### A look at formation energy, maximum zone-centre phonon frequency without LO shift and volume per atom in crystals of two elements

For 12 crystals of two elements, we calculated the formation energy, maximum zone-centre phonon frequency without LO shift and volume per atom. The calculations used r2SCAN and were carried out in VASP.

```
crystal              formation energy (eV/atom)  max. phonon at Γ, no LO shift (cm⁻¹)  volume per atom (Å³)
SnAs (rock salt)                         -0.066                                    82                  23.7
TaP (I4_1md)                             -1.008                                   411                  15.8
PtW (Pmma)                               -0.238                                   186                  15.3
NiSb2 (Pnnm)                             -0.202                                   239                  21.1
PtO (P4_2/mmc)                           -0.409                                   644                  13.0
TaRu (CsCl type)                         -0.306                                   141                  15.8
CdO (rock salt)                          -1.265                                   270                  13.2
Au2Pb (cubic Laves)                      -0.066                                   174                  21.7
V2In (I4/mmm)                            -0.013                                   303                  15.9
InCu3 (Cu3Au type)                        0.027                                   208                  13.9
RbCl (rock salt)                         -2.215                                   120                  36.1
ReC2 (P6_3/mmc)                           1.413                                   612                   9.7
```

Crystals with a higher maximum zone-centre phonon frequency without LO shift tend to have a smaller volume per atom. Compare V2In with PtW. The maximum zone-centre phonon frequency without LO shift is 303 cm⁻¹ for V2In and 186 cm⁻¹ for PtW. The volume per atom is 15.9 Å³ for V2In and 15.3 Å³ for PtW. So V2In has the higher maximum zone-centre phonon frequency without LO shift but the larger volume per atom. A similar case involves TaP and InCu3. Here TaP has the higher maximum zone-centre phonon frequency without LO shift of the two, 411 cm⁻¹ compared with 208 cm⁻¹. But its volume per atom, 15.8 Å³, is larger than the 13.9 Å³ found for InCu3. RbCl has the largest volume per atom in the table. The smallest belongs to ReC2.